# Crystals of three elements and their effective electron mass, band gap, density and volume per atom

In this section I turn to 8 crystals of three elements. Their effective electron mass, band gap, density and volume per atom, as listed below, come from calculations with AM05 that I carried out in VASP 6.6.1.

```
crystal,structure,electron mass (mₑ),band gap (eV),density (g/cm³),volume per atom (Å³)
ZrPdGe,half-Heusler,0.7,0.69,7.96,18.8
SrZrO3,cubic perovskite,0.5,3.29,5.31,14.2
Li4AsH,I4_1/a,0.3,0.93,1.91,15.0
CaGeN2,R-3m,0.3,0.76,3.31,17.6
HfPbO3,cubic perovskite,0.3,2.45,10.43,13.8
Mg3CdO4,Pm-3m,0.3,1.13,4.86,10.7
ThPdSn,half-Heusler,0.2,0.35,10.05,25.2
GaInP2,P-4m2,0.1,0.97,4.50,22.7
```

A larger volume per atom goes, in most cases, with a smaller band gap. A counterexample: SrZrO3 (volume per atom 14.2 Å³, band gap 3.29 eV) and Mg3CdO4 (volume per atom 10.7 Å³, band gap 1.13 eV). The volume per atom of SrZrO3 is larger, yet its band gap is larger.